We calculated the formation energy, longitudinal speed of sound, shear modulus and Debye temperature for 9 crystals of three elements, using PBEsol in the unnamed plane-wave code, and collected the results in the table that follows.

```
crystal            formation energy (eV/atom)  longitudinal speed of sound (km/s)  shear modulus (GPa)  elastic Debye temperature (K)
TaNbN2 (Pbcm)                         -1.2885                                7.33                220.2                            647
Y3In2N5 (Immm)                        -1.0167                                6.67                103.4                            536
TaNbO4 (Cmmm)                         -2.6295                                7.03                102.1                            525
Si8SnC3 (Cm)                           0.1485                                8.45                 86.4                            667
ThZr2O6 (P-31m)                       -3.5330                                6.24                 69.0                            443
BaAgBi (P6_3/mmc)                     -0.6754                                3.04                 24.8                            185
GaInS3 (R3c)                          -0.5706                                4.95                 24.4                            282
In4SbP3 (R3m)                         -0.1308                                4.22                 24.2                            241
Ge3SnSe8 (C2)                         -0.2337                                2.48                  9.8                            156
```

The shear modulus and the Debye temperature go the same way on the whole, in that the higher the one, the higher the other, as a rule rather than without fail. An exception is Y3In2N5: its shear modulus is higher than that of Si8SnC3 (103.4 GPa against 86.4 GPa), yet its Debye temperature is lower (536 K against 667 K). TaNbN2 comes out with the highest shear modulus in the table, 220.2 GPa, while Ge3SnSe8 has the lowest, 9.8 GPa.